# Band gaps of crystals that contain oxygen

Using VASP 6.6.1 with r2SCAN+D3(BJ), I obtained band gaps for 7 crystals that contain oxygen. These are listed in the table. For the structures, I used those obtained earlier by relaxation with PBEsol. I did not calculate the mean atomic mass. It is taken from the formula of each crystal.

```
crystal            mean atomic mass (u)  band gap (eV)
Li4Mg2SiGeO8 (Pm)                    19          4.986
SiGeO4 (P6_3mc)                      27          4.773
CsLiH2O2 (Pm)                        29          3.523
SrCaO2 (P-6m2)                       40          3.568
SrCaSn2O6 (Amm2)                     46          2.276
SnO2 (P2_13)                         50          2.731
Sn3PbO8 (Cmmm)                       58          0.721
```

I find the largest band gap for Li4Mg2SiGeO8 (4.986 eV) and the smallest for Sn3PbO8 (0.721 eV). In most cases a larger band gap goes along with a lower mean atomic mass. This does not hold for SrCaO2 and CsLiH2O2. Although SrCaO2 has the larger band gap (3.568 eV against 3.523 eV), its mean atomic mass of 40 u is higher than that of CsLiH2O2, 29 u. The 3 crystals that contain tin have a mean band gap of 1.909 eV. The others have a mean of 4.213 eV.